## Computed linear thermal expansion coefficient at 300 K and formation energy of crystals of space group I-42m

The values below were calculated, not measured. They cover linear thermal expansion coefficient at 300 K and formation energy for 16 crystals of space group I-42m and were obtained with PET-OMAD-S in UPET.

| crystal | linear thermal expansion at 300 K (×10⁻⁶/K) | formation energy (eV/atom) |
|---|---|---|
| In4AsP3 | 4 | -0.20 |
| Al3InP4 | 3 | -0.47 |
| Rb2HgSnTe4 | 34 | -0.56 |
| Hf4SiGe3S4 | 9 | -1.20 |
| ZnCu2SiSe4 | 8 | -0.39 |
| InB3P4 | 3 | -0.10 |
| Cu2ZnSnSe4 | 8 | -0.36 |
| Cs2HgSnTe4 | 39 | -0.58 |
| ZnCu2GeSe4 | 7 | -0.34 |
| In4SbAs3 | 7 | -0.16 |
| Ga3InP4 | 5 | -0.34 |
| ZnCu2GeS4 | 8 | -0.49 |
| Na4MgZn3As4 | 27 | -0.46 |
| Hf4Si3GeS4 | 8 | -1.24 |
| Cu2HgSiS4 | 7 | -0.45 |
| Ga4SbAs3 | 6 | -0.25 |

Averaged over the 3 crystals that contain tin, the linear thermal expansion coefficient at 300 K was 27 ×10⁻⁶/K. For the rest it was 8 ×10⁻⁶/K. In most pairs of crystals, the one with the larger linear thermal expansion coefficient at 300 K had the lower formation energy. The comparison of ZnCu2GeSe4 with Al3InP4 ran the other way. With 7 ×10⁻⁶/K against 3 ×10⁻⁶/K, ZnCu2GeSe4 had the larger linear thermal expansion coefficient at 300 K, yet its formation energy of -0.34 eV/atom was higher than the -0.47 eV/atom of Al3InP4. A further case was recorded for Na4MgZn3As4 and Hf4Si3GeS4. Of the two, Na4MgZn3As4 had the larger linear thermal expansion coefficient at 300 K, at 27 ×10⁻⁶/K against 8 ×10⁻⁶/K. Its formation energy, however, was higher: -0.46 eV/atom for Na4MgZn3As4 against -1.24 eV/atom for Hf4Si3GeS4.